### Point defects in crystals that contain gallium: defect formation energy, maximum shift of a host atom and outward shift of the neighbours

Here 16 point defects in crystals that contain gallium are compared by their defect formation energy, maximum shift of a host atom and outward shift of the neighbours, each value calculated with PET-OMat-S as implemented in UPET 0.3.1.

```json
[
  {"crystal": "AlGa2As2P", "crystal structure": "I-4m2", "defect": "Ga vacancy, +2% biaxial strain in the (001) plane, cell of 29 atoms", "defect formation energy (eV)": 3.80, "max. shift of a host atom (Å)": 0.2, "mean outward shift of neighbours (Å)": -0.081},
  {"crystal": "GaAlAs2", "crystal structure": "P3m1", "defect": "Al vacancy (site 1 of 2), +2.4% biaxial strain in the (0001) plane, cell of 31 atoms", "defect formation energy (eV)": 3.61, "max. shift of a host atom (Å)": 0.2, "mean outward shift of neighbours (Å)": -0.045},
  {"crystal": "Al3GaAs2P2", "crystal structure": "Pmm2", "defect": "As vacancy (next to 4 Al), cell of 31 atoms", "defect formation energy (eV)": 3.60, "max. shift of a host atom (Å)": 0.3, "mean outward shift of neighbours (Å)": -0.150},
  {"crystal": "AlGa4P5", "crystal structure": "Imm2", "defect": "P vacancy (next to 2 Al and 2 Ga), cell of 29 atoms", "defect formation energy (eV)": 3.46, "max. shift of a host atom (Å)": 0.2, "mean outward shift of neighbours (Å)": -0.134},
  {"crystal": "Ga3AlAs4", "crystal structure": "Cm", "defect": "Al vacancy, +1% biaxial strain in the (001) plane, cell of 31 atoms", "defect formation energy (eV)": 3.37, "max. shift of a host atom (Å)": 0.2, "mean outward shift of neighbours (Å)": -0.230},
  {"crystal": "Al6GaSb7", "crystal structure": "I-4m2", "defect": "Sb vacancy (site 1 of 4), cell of 27 atoms", "defect formation energy (eV)": 2.61, "max. shift of a host atom (Å)": 1.3, "mean outward shift of neighbours (Å)": -0.239},
  {"crystal": "Ga2SbP", "crystal structure": "P3m1", "defect": "Ga vacancy (next to 3 P and 1 Sb), cell of 35 atoms", "defect formation energy (eV)": 2.30, "max. shift of a host atom (Å)": 0.4, "mean outward shift of neighbours (Å)": -0.139},
  {"crystal": "GaInAsP", "crystal structure": "Cm", "defect": "P vacancy (site 1 of 3), cell of 23 atoms", "defect formation energy (eV)": 2.09, "max. shift of a host atom (Å)": 0.4, "mean outward shift of neighbours (Å)": -0.118},
  {"crystal": "LaMgGa", "crystal structure": "P-62m", "defect": "Ga vacancy (next to 6 La and 3 Mg), cell of 26 atoms", "defect formation energy (eV)": 1.95, "max. shift of a host atom (Å)": 0.1, "mean outward shift of neighbours (Å)": 0.036},
  {"crystal": "GaBAsP", "crystal structure": "R3m", "defect": "B-on-P antisite, cell of 28 atoms", "defect formation energy (eV)": 1.90, "max. shift of a host atom (Å)": 0.4, "mean outward shift of neighbours (Å)": -0.257},
  {"crystal": "Ga2InSb3", "crystal structure": "Cm", "defect": "Sb vacancy (site 3 of 6), cell of 23 atoms", "defect formation energy (eV)": 1.73, "max. shift of a host atom (Å)": 0.8, "mean outward shift of neighbours (Å)": -0.260},
  {"crystal": "Al2Ga2InSb5", "crystal structure": "R3m", "defect": "Sb vacancy (next to 1 Ga and 3 In), cell of 29 atoms", "defect formation energy (eV)": 1.58, "max. shift of a host atom (Å)": 0.6, "mean outward shift of neighbours (Å)": -0.304},
  {"crystal": "LiGaSe2", "crystal structure": "R3m", "defect": "Ga-on-Li antisite, cell of 28 atoms", "defect formation energy (eV)": 1.50, "max. shift of a host atom (Å)": 0.1, "mean outward shift of neighbours (Å)": -0.037},
  {"crystal": "GaMo6Sb", "crystal structure": "Pm-3", "defect": "Mo-on-Ga antisite, cell of 32 atoms", "defect formation energy (eV)": 0.87, "max. shift of a host atom (Å)": 0.0, "mean outward shift of neighbours (Å)": 0.003},
  {"crystal": "GaIn2Sb3", "crystal structure": "P3m1", "defect": "Ga-on-In antisite (site 1 of 2), cell of 24 atoms", "defect formation energy (eV)": -0.03, "max. shift of a host atom (Å)": 0.1, "mean outward shift of neighbours (Å)": -0.118},
  {"crystal": "YAl6GaIn4N12", "crystal structure": "P1", "defect": "Ga-on-In antisite (site 1 of 4), cell of 24 atoms", "defect formation energy (eV)": -0.93, "max. shift of a host atom (Å)": 0.2, "mean outward shift of neighbours (Å)": -0.146}
]
```

Comparing maximum shift of a host atom with defect formation energy row by row, no consistent pattern appears. At the top of the range stands the Ga vacancy in AlGa2As2P, with a defect formation energy of 3.80 eV. At the bottom stands the Ga-on-In antisite in YAl6GaIn4N12, with -0.93 eV.